# Comparing density and band gap across crystals that contain cadmium

The table lists the density and band gap of 12 crystals that contain cadmium. We calculate all values with r2SCAN in VASP 6.6.1.

| crystal | structure | density (g/cm³) | band gap (eV) |
|---|---|---|---|
| CdS | NiAs type | 5.8 | 1.22 |
| Zn4Be2Cd3Hg3S12 | Cm | 5.2 | 1.18 |
| CdSnSe | Cmme | 6.5 | 0.00 |
| ZnCdSe2 | Cm | 5.4 | 1.34 |
| CdAg2SnSe4 | I-4 | 5.6 | 0.32 |
| Cd3Sb2 | Pn-3m | 6.2 | 0.00 |
| BaCdF4 | R-3m | 5.5 | 4.50 |
| CdCu2SnSe2S2 | Fmm2 | 5.3 | 0.20 |
| MgCd3Cu2O6 | P31m | 5.8 | 0.00 |
| CdSn2As2 | R-3m | 6.7 | 0.00 |
| Cd3As2 | P4_2/nmc | 6.2 | 0.00 |
| CdAu3 | Cu3Au type | 16.1 | 0.00 |

Crystals with a larger band gap tend to have a lower density. Compared with CdCu2SnSe2S2, CdS goes against the trend. It has a larger band gap, 1.22 eV instead of 0.20 eV, and still its density of 5.8 g/cm³ is higher than the 5.3 g/cm³ of CdCu2SnSe2S2.